Table of elastic constant C11 and Young's modulus for elemental crystals

The following 14 elemental crystals were calculated with AM05 in SIESTA, and the table gives their elastic constant C11 and Young's modulus.

| crystal | C11 (GPa) | Young's modulus (GPa) |
|---|---|---|
| Ge (P6_3/mmc) | 136.9 | 119.45 |
| Te (P3_221) | 47.0 | 50.32 |
| C (P6_3/mmc) | 1208.0 | 1139.91 |
| Sn (P6_3/mmc) | 76.9 | 60.07 |
| Al (fcc) | 141.1 | 109.66 |
| Ag (fcc) | 130.3 | 92.16 |
| Ge (diamond) | 118.9 | 121.34 |
| C (diamond) | 1026.0 | 1111.53 |
| Co (fcc) | 320.2 | 286.90 |
| Sn (diamond) | 62.4 | 57.66 |
| Mg (fcc) | 49.2 | 44.77 |
| Sc (fcc) | 72.7 | 63.99 |
| Mo (bcc) | 498.6 | 334.76 |
| Cr (bcc) | 557.0 | 366.98 |

In general, the Young's modulus is higher where the elastic constant C11 is higher. The relation is a tendency, not a rule. Al and Ge (diamond) do not follow this tendency. Al has the higher elastic constant C11 (141.1 GPa against 118.9 GPa), but its Young's modulus (109.66 GPa) is lower than that of Ge (diamond) (121.34 GPa).